### Crystals that contain zinc and their band gaps

The table lists 11 crystals that contain zinc together with their band gaps, as calculated with HSE06 in VASP. For the geometry, we relied on structures relaxed earlier with LDA. We did not calculate the mean atomic mass. It is simply worked out from the formula.

| crystal | structure | mean atomic mass (u) | band gap (eV) |
|---|---|---|---|
| ZnCd3Te4 | P-43m | 114.13 | 1.841 |
| ScZnInO4 | R3m | 41.31 | 3.602 |
| Mg3Zn5S8 | Pm | 41.02 | 3.800 |
| Zn5Se2S3 | R3m | 58.10 | 2.870 |
| MgZnO2 | R3m | 30.42 | 3.269 |
| ZnCdTe2 | P-4m2 | 108.25 | 1.974 |
| Ca2ZnWO6 | P2_1/c | 42.54 | 4.427 |
| Mg2Zn3CdSe6 | P31m | 69.25 | 2.682 |
| ZnCdSe2 | R3m | 83.93 | 2.025 |
| ZnCdO2 | P-4m2 | 52.45 | 1.473 |
| ZnS | wurtzite | 48.72 | 3.744 |

As a rough rule here, the larger the band gap, the lower the mean atomic mass. A case that breaks the pattern is Ca2ZnWO6 next to MgZnO2. Its band gap is larger, 4.427 eV compared with 3.269 eV, and still its mean atomic mass is higher, 42.54 u compared with 30.42 u. The band gap ranges from 1.473 eV for ZnCdO2 up to 4.427 eV for Ca2ZnWO6.